## Defect formation energy, outward shift of the neighbours and maximum shift of a host atom across point defects in crystals that contain zinc

Calculated values of defect formation energy, outward shift of the neighbours and maximum shift of a host atom for 8 point defects in crystals that contain zinc follow. All runs used PET-OMat-S in UPET 0.3.1.

```
crystal      crystal structure                                                                                 defect  defect formation energy (eV)  mean outward shift of neighbours (Å)  max. shift of a host atom (Å)
ZnCdTeSe                  P3m1                                                           Se vacancy, cell of 35 atoms                           2.7                                 -0.27                            0.7
ZnCdO2                    P3m1                                      Cd-on-Zn antisite (site 2 of 2), cell of 32 atoms                           0.8                                  0.16                            0.2
Zn3Cd2HgTe6               P3m1                                             Cd vacancy (site 2 of 2), cell of 35 atoms                           2.0                                 -0.26                            0.3
Zn4CdSeS4                  R3m                                             Zn vacancy (site 1 of 4), cell of 29 atoms                           3.1                                 -0.04                            0.2
MgZn2O3                   P3m1  Zn vacancy (site 2 of 2), +0.75% biaxial strain in the (0001) plane, cell of 23 atoms                           5.5                                  0.21                            0.2
ZnCdGe2O6                   R3                                                           Zn vacancy, cell of 39 atoms                           5.1                                  0.11                            0.2
Zn2InAgSe4                  Cm                                                           In vacancy, cell of 31 atoms                           2.8                                 -0.30                            0.7
Zn3Cd4SeS6                 R3m                                              S vacancy (site 6 of 6), cell of 41 atoms                           2.5                                 -0.30                            0.5
```

Mean outward shift of the neighbours: 0.16 Å for the 3 crystals that contain oxygen, -0.23 Å for the rest. As a rule, a larger outward shift of the neighbours goes with a smaller maximum shift of a host atom in this table. One exception: the Se vacancy in ZnCdTeSe has a larger outward shift of the neighbours than the S vacancy in Zn3Cd4SeS6 (-0.27 Å against -0.30 Å), while its maximum shift of a host atom is larger (0.7 Å against 0.5 Å). Only neutral defects are considered, and atoms are exchanged with the pure elements in computing their energies.